Point defects in crystals that contain cadmium: change in volume per atom and maximum gap near the Fermi level

Here are 11 point defects in crystals that contain cadmium, each with its change in volume per atom and maximum gap near the Fermi level. The numbers come from calculations with PBE, run in VASP.

```
crystal      crystal structure                      defect  change in volume (%)  max. gap near the Fermi level (eV)
Cd2SnO4                   Imma  Sb-doped, cell of 28 atoms                  2.06                                 0.6
Zn5CdO6                   P3m1   N-doped, cell of 36 atoms                 −0.21                                 0.3
CdSe                  wurtzite                     5.56% I                  2.69                                 0.5
Mg3Cd3Te5Se               P3m1                    11.1% In                  1.01                                 0.8
CdPb2SeS2                 P3m1  Bi-doped, cell of 24 atoms                  1.95                                 0.6
Cd2TeSe                    R3m   P-doped, cell of 28 atoms                 −1.22                                 0.3
ZnCdTeSe                   R3m                    14.3% Al                  0.95                                 0.2
Al2CdTe4              I4_1/amd  Ag-doped, cell of 28 atoms                 −1.05                                 0.6
CdCO3                     R-3c                    16.7% Ga                 −1.84                                 2.5
CdCu2GeS4               Pmn2_1  Te-doped, cell of 32 atoms                  2.48                                 0.2
MgCdSe2                 P6_3mc                    6.25% Br                  2.52                                 1.1
```

The change in volume per atom is largest for CdSe with 5.56% I (2.69 %) and smallest for CdCO3 with 16.7% Ga (−1.84 %). For this set of crystals, the maximum gap near the Fermi level does not track the change in volume per atom. Split the table in two. The 4 crystals that contain tellurium average −0.08 % in change in volume per atom, and the remaining ones average 1.38 %.